### Calculated mean nearest-neighbour distance and surface energy for films with (010) faces

For 14 films with (010) faces, the mean nearest-neighbour distance and surface energy were obtained from MACE-MPA-0+D3(BJ) calculations carried out in MACE 0.3.16, and the results are compiled below.

| crystal | crystal structure | film | mean nearest-neighbour distance (Å) | surface energy (J/m²) |
|---|---|---|---|---|
| InCdAgSe3(010) | Cm | 4.3 Å | 2.57 | 0.4 |
| LiTaO3(010) | Cmcm | 15.1 Å | 1.90 | 2.9 |
| NaNO2(010) | Imm2 | 13.5 Å | 1.55 | 0.6 |
| Mg2Be4P3N(010) | Cm | 3.5 Å | 1.96 | 1.1 |
| Ta2O5(010) | Cmmm | 13.1 Å | 1.94 | 0.9 |
| Li2HfO3(010) | C2/c | 8.9 Å | 1.99 | 2.8 |
| CdSbS2Br(010) | C2/m | 5.9 Å | 2.57 | 0.6 |
| ZrO2(010) | P2_1/c | 7.8 Å | 2.04 | 2.6 |
| MgZn3O4(010) | Cm | 6.5 Å | 1.93 | 1.3 |
| KLaC2O6(010) | Cm | 10.4 Å | 1.54 | 0.6 |
| ScAlN2(010) | C2/m | 4.5 Å | 1.99 | 3.1 |
| BaS2(010) | C2/c | 7.2 Å | 2.44 | 0.8 |
| LaTaO4(010) | C2/c | 17.1 Å | 1.98 | 1.4 |
| MgSiSb2(010) | Pna2_1 | 9.0 Å | 2.62 | 0.6 |

The surface energies are not ordered in any evident manner by the mean nearest-neighbour distances. The upper end of the surface energy range is occupied by ScAlN2(010) (3.1 J/m²) and the lower end by InCdAgSe3(010) (0.4 J/m²).